## The outward shift of the neighbours, defect formation energy and maximum shift of a host atom of point defects in crystals that contain indium

The table below lists the calculated outward shift of the neighbours, defect formation energy and maximum shift of a host atom of 10 point defects in crystals that contain indium, obtained with MACE-MPA-0 in MACE.

```
crystal	crystal structure	defect	mean outward shift of neighbours (Å)	defect formation energy (eV)	max. shift of a host atom (Å)
Sc2GaInO6	P-3m1	O vacancy (next to 3 Ga and 1 Sc), cell of 29 atoms	0.31	3.89	0.56
Y2Sc3InN6	Pm	Sc vacancy (site 3 of 3), cell of 35 atoms	0.27	7.60	0.37
InBiSe3	–	Se vacancy (next to 1 Bi and 2 In), sheet, cell of 19 atoms	0.09	1.50	0.28
GaInN2	P-4m2	In vacancy, cell of 31 atoms	0.06	5.00	0.21
In4SbP3	I-42m	P-on-Sb antisite, cell of 32 atoms	-0.17	-0.24	0.18
Sc5InN6	Cmmm	Sc vacancy (site 1 of 3), cell of 23 atoms	0.13	8.16	0.17
AlGaIn2P4	Cm	P-on-Ga antisite (site 1 of 2), cell of 32 atoms	-0.08	2.04	0.14
Y3InC	Pm-3m	In vacancy, cell of 34 atoms	0.09	3.15	0.11
AlInCdO4	Cm	Cd vacancy, −1.6% biaxial strain in the (11-20) plane, cell of 27 atoms	0.00	3.88	0.07
In2Ag9Au	P4/mmm	Au-on-In antisite, cell of 24 atoms	-0.02	0.01	0.04
```

- Of all entries, the Sc vacancy in Sc5InN6 shows the highest defect formation energy, 8.16 eV, and the P-on-Sb antisite in In4SbP3 the lowest, −0.24 eV.
- Broadly, crystals with a higher defect formation energy also tend to have a larger outward shift of the neighbours.
- Still, there are departures from the trend, such as the Cd vacancy in AlInCdO4 and the Se vacancy in InBiSe3. Here the Cd vacancy in AlInCdO4 has the higher defect formation energy, at 3.88 eV against 1.50 eV, while its outward shift of the neighbours is smaller, at 0.00 Å against 0.09 Å.
- The defect formation energy of the O vacancy in Sc2GaInO6, 3.89 eV, is close to that of the Cd vacancy in AlInCdO4, 3.88 eV. Their outward shift of the neighbours values, however, are clearly apart (0.31 Å for the O vacancy in Sc2GaInO6 and 0.00 Å for the Cd vacancy in AlInCdO4).

The energies below are for neutral defects, where atoms are exchanged with the pure elements.